# Computed density and lattice parameter a for a set of crystals of space group Imm2 that contain sulfur

Here we compare 9 crystals of space group Imm2 that contain sulfur in terms of their density and lattice parameter a. The values were computed with PET-OMAD-S+D3(BJ), using UPET. The mean atomic mass is not a result of the calculations. It follows directly from the chemical formula.

| crystal | density (g/cm³) | mean atomic mass (u) | a (Å) |
|---|---|---|---|
| Mg5Te2Se2S | 3.48 | 57 | 4.28 |
| Cd3Se2S | 5.59 | 88 | 4.20 |
| Zn5Te2Se2S | 5.56 | 77 | 4.03 |
| ZnCdHgS3 | 5.90 | 79 | 3.95 |
| ZnCd2S3 | 4.84 | 64 | 3.94 |
| Zn3Se2S | 5.19 | 64 | 3.88 |
| WSeS | 9.20 | 98 | 3.18 |
| W3MoS8 | 7.59 | 75 | 3.11 |
| WMo3S8 | 6.17 | 61 | 3.11 |

Crystals with a larger lattice parameter a mostly show a lower density, even if a few do not follow this pattern. One exception is Cd3Se2S: its lattice parameter a of 4.20 Å is larger than that of ZnCd2S3 (3.94 Å), but its density, 5.59 g/cm³, is higher than the 4.84 g/cm³ of ZnCd2S3. If we separate out the 3 crystals that contain tungsten, their mean lattice parameter a comes to 3.13 Å, while the rest average 4.05 Å.